Calculated mean nearest-neighbour distance, minimum direct gap and effective hole mass of crystals of three elements

Each row of the table below is one of 10 crystals of three elements. The columns give the mean nearest-neighbour distance, minimum direct gap and effective hole mass, which we calculated with rev-vdW-DF2 in VASP 6.6.1.

| crystal | mean nearest-neighbour distance (Å) | minimum direct gap (eV) | hole mass (mₑ) |
|---|---|---|---|
| Hg2ICl (I4mm) | 2.60 | 2.258 | 0.73 |
| WMo3S8 (P-6m2) | 2.41 | 1.536 | 0.79 |
| SbSBr (Pnma) | 2.67 | 1.759 | 0.73 |
| WMoTe4 (Cm) | 2.73 | 0.992 | 1.52 |
| Al2Ge4O11 (P-1) | 1.75 | 2.063 | 3.22 |
| Mg2TeSe (R3m) | 2.64 | 1.679 | 0.44 |
| MnPO3 (C2/m) | 1.69 | 2.182 | 2.66 |
| Mo4Te3Se5 (Pm) | 2.59 | 0.900 | 1.40 |
| GeBi2Te4 (R-3m) | 3.05 | 0.501 | 0.09 |
| AlGeTe3 (P-31m) | 2.62 | 0.984 | 0.31 |

Looking down the mean nearest-neighbour distance column, we found the largest value for GeBi2Te4 (3.05 Å) and the smallest for MnPO3 (1.69 Å). As a rule, a larger effective hole mass went along with a smaller mean nearest-neighbour distance in this table. The rule was a tendency, and it had exceptions. The trend did not hold for every pair. WMoTe4 had the larger effective hole mass (1.52 mₑ against 0.73 mₑ), yet its mean nearest-neighbour distance (2.73 Å) was larger than that of Hg2ICl (2.60 Å).